**Crystals that contain tantalum: calculated elastic constant C11, elastic constant C12 and volume per atom**

We report the elastic constant C11, elastic constant C12 and volume per atom of 12 crystals that contain tantalum. Each value was calculated with SevenNet-0+D3(BJ), as implemented in SevenNet 0.13.0.

<table>
<tr><th>crystal</th><th>structure</th><th>C11 (GPa)</th><th>C12 (GPa)</th><th>volume per atom (Å³)</th></tr>
<tr><td>Cs4TaBiF12</td><td>P-3m1</td><td>25.0</td><td>10.93</td><td>22.492</td></tr>
<tr><td>KLiTa2O6</td><td>R3</td><td>172.9</td><td>25.74</td><td>12.334</td></tr>
<tr><td>NaTaS3</td><td>R3c</td><td>68.2</td><td>50.48</td><td>21.121</td></tr>
<tr><td>KLiTaNbS6</td><td>R3</td><td>54.7</td><td>52.71</td><td>21.538</td></tr>
<tr><td>NaLiTa2O6</td><td>R3</td><td>206.3</td><td>52.94</td><td>11.369</td></tr>
<tr><td>LaTaSi2O8</td><td>I-4m2</td><td>349.5</td><td>67.51</td><td>11.860</td></tr>
<tr><td>Sr2TaInO6</td><td>P4/mmm</td><td>315.6</td><td>79.55</td><td>13.880</td></tr>
<tr><td>SrTaSbO6</td><td>F-43m</td><td>403.6</td><td>80.34</td><td>13.743</td></tr>
<tr><td>Na2TaNbO6</td><td>R3</td><td>217.1</td><td>80.48</td><td>12.083</td></tr>
<tr><td>LiTa2AuO6</td><td>R3</td><td>171.9</td><td>80.68</td><td>11.703</td></tr>
<tr><td>TaCuO3</td><td>R-3c</td><td>333.0</td><td>205.97</td><td>11.134</td></tr>
<tr><td>LiTaO2</td><td>P6_3/mmc</td><td>317.3</td><td>209.36</td><td>9.453</td></tr>
</table>

Crystals with a larger volume per atom tend to have a lower elastic constant C12. The trend does not hold for SrTaSbO6 and NaLiTa2O6. Although the volume per atom of SrTaSbO6 is larger (13.743 Å³ compared with 11.369 Å³), its elastic constant C12 is higher, at 80.34 GPa against 52.94 GPa.

A second exception is found for KLiTaNbS6 and KLiTa2O6. KLiTaNbS6 has the larger volume per atom of the two (21.538 Å³ against 12.334 Å³), yet its elastic constant C12 is higher than that of KLiTa2O6 (52.71 GPa against 25.74 GPa). The mean volume per atom is 11.951 Å³ among the 9 crystals that contain oxygen and 21.717 Å³ among the rest. Cs4TaBiF12 has the largest volume per atom in the table, and LiTaO2 has the smallest volume per atom.